**The substitution energy, change in volume per atom and distance to the site's neighbours of point defects in crystals that contain silicon**

Below are 11 point defects in crystals that contain silicon with their substitution energy, change in volume per atom and distance to the site's neighbours. Every value comes from a SevenNet-l3i5 calculation in SevenNet.

\begin{tabular}{lrrrrr}
\hline
crystal & crystal structure & defect & substitution energy (eV) & change in volume (\%) & mean distance to neighbours (Å) \\
\hline
Si4SnC5 & P3m1 & Bi-doped, cell of 40 atoms & 2.038 & 1.21 & 2.2691 \\
PdPtSi2 & Pmn2\_1 & Au-doped, cell of 32 atoms & 1.457 & 1.01 & 2.7556 \\
NbPt2Si3 & Pmc2\_1 & Ta-doped, cell of 24 atoms & 0.194 & -0.10 & 2.7569 \\
SiGeSn2O8 & Cmmm & Al-doped, cell of 24 atoms & -2.603 & -3.75 & 1.9519 \\
Si3N4 & I-43d & O-doped, cell of 28 atoms & -0.595 & 0.14 & 1.8343 \\
Si5SnC6 & P3m1 & Al-doped, cell of 48 atoms & -2.615 & -1.58 & 1.9850 \\
Zr2TiSiO8 & I-4m2 & Sb-doped, cell of 48 atoms & 6.027 & 0.86 & 1.9169 \\
SiO2 & P4\_2/mnm & P-doped, cell of 24 atoms & 9.106 & 5.60 & 2.0767 \\
CoNi3Si8 & Cmmm & Fe-doped, cell of 24 atoms & -0.690 & -0.88 & 2.3194 \\
ThRh2Si2 & I4/mmm & Al-doped, cell of 25 atoms & 0.214 & 0.84 & 2.5044 \\
Ni2Si3 & P6\_3/mmc & Pt-doped, cell of 30 atoms & -0.201 & 2.07 & 2.4966 \\
\hline
\end{tabular}

There is a tendency for the change in volume per atom to be larger in crystals whose substitution energy is higher. The tendency does not hold for Sb-doped Zr2TiSiO8 and Pt-doped Ni2Si3. The substitution energy of Sb-doped Zr2TiSiO8 is higher (6.027 eV against −0.201 eV), but its change in volume per atom is smaller (0.86 % against 2.07 %). A mean change in volume per atom of −1.37 % holds for the 3 crystals that contain tin, against 1.19 % for the rest.

Each defect is neutral. Atoms removed or added are exchanged with the pure elements, and the energies refer to this exchange.